Here we have 12 films with (10-11) faces. Their surface energy and mean nearest-neighbour distance were computed with PET-OMat-S, using UPET.

```
crystal          crystal structure    film  surface energy (J/m²)  mean nearest-neighbour distance (Å)
Cr7W6(10-11)                  R-3m   8.2 Å                   3.23                                2.417
Ta2NbC3(10-11)               P-62m   5.0 Å                   2.22                                2.071
AgAu4(10-11)                  R-3m   5.0 Å                   0.79                                2.798
VCo6Ge6(10-11)              P6/mmm  11.2 Å                   1.45                                2.403
FeSn(10-11)                 P6/mmm   5.2 Å                   0.97                                2.554
SrCd2As2(10-11)              P-3m1  10.2 Å                   0.35                                2.800
Ta6V7(10-11)                  R-3m   4.3 Å                   2.66                                2.496
CaAl2Ge2(10-11)              P-3m1   6.5 Å                   0.85                                2.599
Hf2P2S(10-11)                P-3m1   6.2 Å                   0.78                                2.455
BaMg2Sb2(10-11)              P-3m1   7.4 Å                   0.58                                2.904
CrB2(10-11)                 P6/mmm   5.8 Å                   1.51                                1.845
CaSi2(10-11)                  R-3m  16.1 Å                   0.90                                2.616
```

- For the surface energy, the extremes are Cr7W6(10-11) (3.23 J/m²) and SrCd2As2(10-11) (0.35 J/m²).
- There is a clear tendency in the table for a larger mean nearest-neighbour distance to come with a lower surface energy.
- The tendency does not hold for Cr7W6(10-11) and CrB2(10-11). The mean nearest-neighbour distance is 2.417 Å for Cr7W6(10-11) and 1.845 Å for CrB2(10-11), while the surface energy is 3.23 J/m² and 1.51 J/m² respectively, so the surface energy of Cr7W6(10-11) is higher.
- Likewise, when we compare Ta6V7(10-11) with VCo6Ge6(10-11), we see a larger mean nearest-neighbour distance for Ta6V7(10-11) (2.496 Å vs. 2.403 Å) together with a higher surface energy (2.66 J/m² vs. 1.45 J/m²).
- For Cr7W6(10-11) the mean nearest-neighbour distance is 2.417 Å, for Hf2P2S(10-11) it is 2.455 Å, which is nearly the same. The surface energy, however, is 3.23 J/m² for Cr7W6(10-11) and 0.78 J/m² for Hf2P2S(10-11).